Calculations with r2SCAN, run in the unnamed code, provide the maximum zone-centre phonon frequency without LO shift and mean nearest-neighbour distance of the 14 crystals that contain tungsten below. The formula gives the mean atomic mass directly. It is not an outcome of the calculations.

```json
[
  {"crystal": "Ta2PtW (P4/mmm)", "max. phonon at Γ, no LO shift (cm⁻¹)": 189.01, "mean atomic mass (u)": 185.2, "mean nearest-neighbour distance (Å)": 2.792},
  {"crystal": "TaNbW2 (Cmm2)", "max. phonon at Γ, no LO shift (cm⁻¹)": 212.71, "mean atomic mass (u)": 160.4, "mean nearest-neighbour distance (Å)": 2.737},
  {"crystal": "BaW2Se6 (C2/m)", "max. phonon at Γ, no LO shift (cm⁻¹)": 284.24, "mean atomic mass (u)": 108.8, "mean nearest-neighbour distance (Å)": 2.546},
  {"crystal": "TaCo6W (P-6m2)", "max. phonon at Γ, no LO shift (cm⁻¹)": 313.32, "mean atomic mass (u)": 89.8, "mean nearest-neighbour distance (Å)": 2.460},
  {"crystal": "AlW (Cmmm)", "max. phonon at Γ, no LO shift (cm⁻¹)": 361.18, "mean atomic mass (u)": 105.4, "mean nearest-neighbour distance (Å)": 2.693},
  {"crystal": "W4Si3Ge5 (Imm2)", "max. phonon at Γ, no LO shift (cm⁻¹)": 367.50, "mean atomic mass (u)": 98.6, "mean nearest-neighbour distance (Å)": 2.624},
  {"crystal": "AlCo2W (P4/mmm)", "max. phonon at Γ, no LO shift (cm⁻¹)": 368.91, "mean atomic mass (u)": 82.2, "mean nearest-neighbour distance (Å)": 2.476},
  {"crystal": "W2MoN3 (P-6m2)", "max. phonon at Γ, no LO shift (cm⁻¹)": 502.39, "mean atomic mass (u)": 84.3, "mean nearest-neighbour distance (Å)": 2.163},
  {"crystal": "TaW2N3 (P-62m)", "max. phonon at Γ, no LO shift (cm⁻¹)": 591.10, "mean atomic mass (u)": 98.4, "mean nearest-neighbour distance (Å)": 2.200},
  {"crystal": "TiAlWC (P6_3mc)", "max. phonon at Γ, no LO shift (cm⁻¹)": 685.08, "mean atomic mass (u)": 67.7, "mean nearest-neighbour distance (Å)": 2.271},
  {"crystal": "SrW2O6 (C2/m)", "max. phonon at Γ, no LO shift (cm⁻¹)": 778.38, "mean atomic mass (u)": 61.3, "mean nearest-neighbour distance (Å)": 1.966},
  {"crystal": "PdW2B2 (Immm)", "max. phonon at Γ, no LO shift (cm⁻¹)": 811.23, "mean atomic mass (u)": 99.1, "mean nearest-neighbour distance (Å)": 2.071},
  {"crystal": "WSnO5 (I4mm)", "max. phonon at Γ, no LO shift (cm⁻¹)": 1040.05, "mean atomic mass (u)": 54.6, "mean nearest-neighbour distance (Å)": 1.852},
  {"crystal": "WO3 (P4/ncc)", "max. phonon at Γ, no LO shift (cm⁻¹)": 1077.60, "mean atomic mass (u)": 58.0, "mean nearest-neighbour distance (Å)": 1.818}
]
```

A larger mean nearest-neighbour distance generally goes along with a lower maximum zone-centre phonon frequency without LO shift in this table, although the trend is not strict. One exception involves AlW and BaW2Se6. The mean nearest-neighbour distance of AlW (2.693 Å) exceeds that of BaW2Se6 (2.546 Å), while its maximum zone-centre phonon frequency without LO shift (361.18 cm⁻¹) is higher than that of BaW2Se6 (284.24 cm⁻¹). Ta2PtW shows the largest mean nearest-neighbour distance in the table, at 2.792 Å, while WO3 shows the smallest mean nearest-neighbour distance, at 1.818 Å.